Below are the outward shift of the neighbours, defect formation energy and maximum shift of a host atom for 13 zinc vacancies, calculated with PBEsol as implemented in VASP 6.6.1.

```
crystal,crystal structure,defect,mean outward shift of neighbours (Å),defect formation energy (eV),max. shift of a host atom (Å)
MgZnTe2,P3m1,"Zn vacancy, cell of 35 atoms",-0.105,2.58,0.38
ZnSiO3,R32,"Zn vacancy, cell of 39 atoms",0.044,4.51,0.35
Zn6Te3Se2S,Pm,"Zn vacancy (site 3 of 6), cell of 23 atoms",-0.222,2.23,0.31
MgZnO2,Pmn2_1,"Zn vacancy, +2% biaxial strain in the (001) plane, cell of 31 atoms",0.234,5.97,0.26
Zn3Cd3SeS5,P3m1,"Zn vacancy (site 3 of 3), cell of 35 atoms",0.041,4.00,0.25
CdZnS2,R3m,"Zn vacancy, cell of 27 atoms",0.006,4.03,0.20
ScZnGaO4,R3m,"Zn vacancy, cell of 27 atoms",0.166,5.99,0.19
Mg3ZnS4,Pm-3m,"Zn vacancy, cell of 31 atoms",0.174,2.44,0.17
MgZn5Se3S3,P3m1,"Zn vacancy (site 4 of 5), cell of 35 atoms",-0.149,3.50,0.16
LuZnCuAs2,P3m1,"Zn vacancy, cell of 29 atoms",-0.124,0.61,0.14
TiZn,CsCl type,"Zn vacancy, cell of 31 atoms",-0.130,1.93,0.13
Mg3ZnO4,Cmmm,"Zn vacancy, −1% biaxial strain in the (001) plane, cell of 31 atoms",0.105,5.22,0.12
Mg2ZnCdO4,R-3m,"Zn vacancy, cell of 31 atoms",0.103,5.35,0.11
```

There is a general tendency for the outward shift of the neighbours to be larger where the defect formation energy is higher, with some exceptions. One pair that goes against the trend is the Zn vacancy in ZnSiO3 and the Zn vacancy in Mg3ZnS4. The defect formation energy is 4.51 eV for the Zn vacancy in ZnSiO3 and 2.44 eV for the Zn vacancy in Mg3ZnS4, while the outward shift of the neighbours is 0.044 Å and 0.174 Å, so the outward shift of the neighbours of the Zn vacancy in ZnSiO3 is smaller despite its higher defect formation energy. The Zn vacancy in MgZnO2 has the largest outward shift of the neighbours in the table at 0.234 Å, while the Zn vacancy in Zn6Te3Se2S has the smallest at -0.222 Å.

The defects are neutral, and their energies refer to atoms exchanged with the pure elements.